Calculated change in volume per atom and distance to the site's neighbours of point defects in crystals that contain selenium

The table lists the change in volume per atom and distance to the site's neighbours of 8 point defects in crystals that contain selenium, calculated with PBE+D3(BJ) in GPAW 26.7.0.

| crystal | crystal structure | defect | change in volume (%) | mean distance to neighbours (Å) |
|---|---|---|---|---|
| MoTeSe | Pmma | In-doped, cell of 24 atoms | 2.574 | 2.861 |
| TiSnSe4 | P2/m | Ga-doped, cell of 24 atoms | -2.033 | 2.610 |
| GaIn3Te2Se2 | P3m1 | Ge-doped, cell of 32 atoms | -0.469 | 2.628 |
| HfSe2 | CdI2 type | 12.5% P, −3% biaxial strain in the (0001) plane | -1.850 | 2.546 |
| WMoSeS3 | P3m1 | 16.7% Bi | 1.161 | 2.903 |
| GaTlTeSe | P-6m2 | Ge-doped, cell of 32 atoms | 0.062 | 2.659 |
| HfSnSeS3 | P3m1 | Cl-doped, cell of 24 atoms | -0.432 | 2.659 |
| MoSeS | P3m1 | Bi-doped, cell of 36 atoms | 1.115 | 2.893 |

Crystals with a larger distance to the site's neighbours mostly have a larger change in volume per atom as well. An exception: Ga-doped TiSnSe4, with a larger distance to the site's neighbours than HfSe2 with 12.5% P (2.610 Å against 2.546 Å), has a change in volume per atom of -2.033 %, which is smaller than the -1.850 % of HfSe2 with 12.5% P. Averaged over the 3 crystals that contain molybdenum, the change in volume per atom is 1.617 %. Averaged over the others, it is -0.944 %.